The table below lists the density, elastic constant C33 and elastic constant C12 of 19 crystals that contain silver, as calculated with PET-OMAD-S in UPET 0.3.1.

```
crystal,structure,density (g/cm³),C33 (GPa),C12 (GPa)
AgPtIr3,R3m,19.91,432.64,191.4
Ta2AgRu,I4/mmm,14.82,333.32,218.1
CuAgAu,I4mm,13.60,157.87,101.2
Lu4Ag2AuPt,R-3m,13.00,152.88,74.8
HfAg,P4/nmm,12.63,164.41,115.8
InAg2Au,P-3m1,12.08,166.02,82.7
InAg6Pb,P4/mmm,10.86,103.42,82.2
TaAgN2,R-3m,10.79,196.64,132.2
Cu2AgRu,P3m1,10.46,265.48,181.7
InCuAgPd,P3m1,10.09,196.00,93.8
Ag2Sb,R-3m,9.34,127.66,70.5
AlCuAg,I4mm,7.78,154.67,121.1
AlAg,P4/mmm,6.88,136.78,64.8
BaAgSF,P4/nmm,6.07,73.49,33.6
La2Al6AgAu,P4mm,6.06,129.54,57.1
Li2CdAg,F-43m,5.74,50.87,19.4
CdAg2SiSe4,I-42m,5.59,70.97,48.1
Mg2GaAgTe4,I-42m,4.83,51.20,32.8
GaAg2BS4,I-4,4.83,95.00,73.1
```

If the crystals are compared pairwise, the one with the higher elastic constant C12 mostly also has the higher elastic constant C33. If InAg6Pb is compared with AlAg, the tendency is seen to be reversed. The elastic constant C12 of InAg6Pb (82.2 GPa) is higher than that of AlAg (64.8 GPa), whereas its elastic constant C33 (103.42 GPa) is lower than that of AlAg (136.78 GPa). The elastic constant C33 ranges from 50.87 GPa for Li2CdAg to 432.64 GPa for AgPtIr3.